The table lists band gap, ionisation energy and mean nearest-neighbour distance for 15 films that contain sulfur. All values were calculated with PBEsol in the unnamed code.

```json
[
  {"crystal": "CsAg3S2(100)", "crystal structure": "C2/m", "film": "7.3 Å", "band gap (eV)": 0.9, "ionisation energy (eV)": 4.112, "mean nearest-neighbour distance (Å)": 2.583},
  {"crystal": "YS2(010)", "crystal structure": "C2/m", "film": "6.4 Å", "band gap (eV)": 1.6, "ionisation energy (eV)": 4.670, "mean nearest-neighbour distance (Å)": 2.467},
  {"crystal": "ThSO(100)", "crystal structure": "P4/nmm", "film": "5.9 Å", "band gap (eV)": 2.4, "ionisation energy (eV)": 5.350, "mean nearest-neighbour distance (Å)": 2.454},
  {"crystal": "ZrS2(001)", "crystal structure": "P2_1/c", "film": "15.6 Å", "band gap (eV)": 0.9, "ionisation energy (eV)": 5.424, "mean nearest-neighbour distance (Å)": 2.488},
  {"crystal": "Zn5Te3S2(11-20)", "crystal structure": "R3m", "film": "8.2 Å", "band gap (eV)": 1.8, "ionisation energy (eV)": 5.432, "mean nearest-neighbour distance (Å)": 2.401},
  {"crystal": "SnSeS(110)", "crystal structure": "Imma", "film": "13.3 Å", "band gap (eV)": 0.4, "ionisation energy (eV)": 5.821, "mean nearest-neighbour distance (Å)": 2.577},
  {"crystal": "Cd3SeS2(100)", "crystal structure": "Imm2", "film": "10.4 Å", "band gap (eV)": 1.4, "ionisation energy (eV)": 5.846, "mean nearest-neighbour distance (Å)": 2.501},
  {"crystal": "Zn2SeS(11-20)", "crystal structure": "P3m1", "film": "9.7 Å", "band gap (eV)": 2.2, "ionisation energy (eV)": 5.852, "mean nearest-neighbour distance (Å)": 2.323},
  {"crystal": "InAgS2(110)", "crystal structure": "Pna2_1", "film": "10.6 Å", "band gap (eV)": 0.8, "ionisation energy (eV)": 5.867, "mean nearest-neighbour distance (Å)": 2.409},
  {"crystal": "Zn3Hg2S5(11-20)", "crystal structure": "–", "film": "8 Å, S at the surface", "band gap (eV)": 1.5, "ionisation energy (eV)": 5.890, "mean nearest-neighbour distance (Å)": 2.331},
  {"crystal": "MgZn4Se4S(11-20)", "crystal structure": "R3m", "film": "4.0 Å", "band gap (eV)": 2.5, "ionisation energy (eV)": 5.911, "mean nearest-neighbour distance (Å)": 2.344},
  {"crystal": "Zn2Cd3Se2S3(11-20)", "crystal structure": "R3m", "film": "4.0 Å", "band gap (eV)": 2.2, "ionisation energy (eV)": 5.920, "mean nearest-neighbour distance (Å)": 2.363},
  {"crystal": "Sn2S3(010)", "crystal structure": "Pnma", "film": "3.8 Å", "band gap (eV)": 2.1, "ionisation energy (eV)": 5.921, "mean nearest-neighbour distance (Å)": 2.439},
  {"crystal": "Be2CdHgS4(11-20)", "crystal structure": "P3m1", "film": "5.6 Å", "band gap (eV)": 2.1, "ionisation energy (eV)": 6.014, "mean nearest-neighbour distance (Å)": 2.198},
  {"crystal": "Zn5Se2S3(100)", "crystal structure": "C2", "film": "4.3 Å", "band gap (eV)": 2.1, "ionisation energy (eV)": 6.128, "mean nearest-neighbour distance (Å)": 2.238}
]
```

The ionisation energy ranges from 4.112 eV for CsAg3S2(100) to 6.128 eV for Zn5Se2S3(100). As a tendency, a larger mean nearest-neighbour distance goes with a lower ionisation energy. One exception involves Sn2S3(010) and Zn2SeS(11-20). Of the two, Sn2S3(010) has the larger mean nearest-neighbour distance, 2.439 Å to 2.323 Å. Its ionisation energy, at 5.921 eV, is higher than the 5.852 eV of Zn2SeS(11-20).